# A table of minimum optical phonon frequency, mean nearest-neighbour distance, band gap and maximum zone-centre phonon frequency without LO shift for crystals of space group P3m1 that contain selenium

We calculated the minimum optical phonon frequency, mean nearest-neighbour distance, band gap and maximum zone-centre phonon frequency without LO shift of 16 crystals of space group P3m1 that contain selenium with r2SCAN in the unnamed plane-wave code and list the results below.

| crystal | min. optical phonon at Γ (cm⁻¹) | mean nearest-neighbour distance (Å) | band gap (eV) | max. phonon at Γ, no LO shift (cm⁻¹) |
|---|---|---|---|---|
| Mg3SeS2 | 60 | 2.47 | 3.40 | 377.01 |
| Zn3Se2S | 35 | 2.40 | 1.97 | 331.40 |
| ZnCd5Te4Se2 | 20 | 2.71 | 0.75 | 189.62 |
| InCuSe2 | 34 | 2.47 | 0.00 | 230.67 |
| Hg2SeS | 18 | 2.61 | 0.00 | 267.86 |
| BeCdTeSe | 50 | 2.47 | 0.92 | 461.71 |
| Cd3Se2S | 22 | 2.60 | 1.12 | 288.05 |
| Zn4Hg2Te3Se3 | 19 | 2.55 | 0.00 | 228.73 |
| MgZn3Se4 | 41 | 2.47 | 2.05 | 320.74 |
| Cd8Se3S5 | 18 | 2.57 | 1.12 | 291.53 |
| MgZn5Se2S4 | 34 | 2.36 | 2.22 | 373.51 |
| MgCd5Se6 | 22 | 2.64 | 1.31 | 298.08 |
| Cd3TeSe2 | 27 | 2.68 | 0.56 | 188.97 |
| AlAgSe2 | 42 | 2.55 | 1.47 | 361.85 |
| Hg3Se2S | 16 | 2.63 | 0.00 | 264.68 |
| CdSnTeSe | 45 | 2.79 | 0.00 | 149.09 |

Crystals with a larger band gap tend to have a higher maximum zone-centre phonon frequency without LO shift as well. MgZn3Se4 is an exception: its band gap is larger than that of BeCdTeSe (2.05 eV against 0.92 eV), yet its maximum zone-centre phonon frequency without LO shift is lower (320.74 cm⁻¹ against 461.71 cm⁻¹). The crystals Zn3Se2S 1.97 eV, Cd3Se2S 1.12 eV, Hg3Se2S 0.00 eV differ only in one element, taken from successive rows of the same group, and their band gap decreases throughout. The 4 crystals that contain magnesium have a mean band gap of 2.25 eV, the others one of 0.66 eV.